## Defect formation energy, maximum shift of a host atom and outward shift of the neighbours of point defects in crystals that contain gallium

The defect formation energy, maximum shift of a host atom and outward shift of the neighbours of 11 point defects in crystals that contain gallium were computed at the PBE level with GPAW 26.7.0. The table below collects the results.

```
crystal      crystal structure                                             defect  defect formation energy (eV)  max. shift of a host atom (Å)  mean outward shift of neighbours (Å)
AlGaInAs3                 P3m1                Al-on-In antisite, cell of 24 atoms                          -0.6                           0.16                                -0.131
Ga3SbAs2                  P3m1  As-on-Sb antisite (site 2 of 2), cell of 36 atoms                          -0.5                           0.13                                -0.130
Na2LiGaAs2                Cmce  Li-on-Na antisite (site 2 of 2), cell of 24 atoms                           0.1                           0.06                                -0.022
AlGa2Bi3                  P3m1                       Al vacancy, cell of 23 atoms                           1.2                           0.43                                -0.345
AlGa3Bi2As2               P3m1         Ga vacancy (site 2 of 3), cell of 31 atoms                           1.3                           0.47                                -0.246
Ga4C3                     R-3m          C vacancy (6-fold site), cell of 27 atoms                           1.4                           0.06                                -0.046
Ga4C                      R-3m          C vacancy (4-fold site), cell of 29 atoms                           1.9                           1.36                                 1.141
Ga2InAs3                  P3m1  Ga-on-As antisite (site 3 of 6), cell of 36 atoms                           1.9                           0.03                                 0.006
Ga3AlAs4                  Amm2                As-on-Al antisite, cell of 32 atoms                           2.2                           0.14                                 0.130
Hf5Ga3                P6_3/mcm                Hf-on-Ga antisite, cell of 32 atoms                           3.0                           0.17                                 0.015
MnGa4                    Im-3m                Ga-on-Mn antisite, cell of 30 atoms                           3.9                           0.07                                 0.070
```

A higher defect formation energy generally went together with a larger outward shift of the neighbours. One exception was the Hf-on-Ga antisite in Hf5Ga3: its defect formation energy was higher than that of the C vacancy in Ga4C (3.0 eV against 1.9 eV), yet its outward shift of the neighbours was smaller (0.015 Å against 1.141 Å). The C vacancy in Ga4C had the largest outward shift of the neighbours in the table (1.141 Å), and the Al vacancy in AlGa2Bi3 had the smallest outward shift of the neighbours (-0.345 Å).

The defects were neutral, and their energies were for atoms exchanged with the pure elements.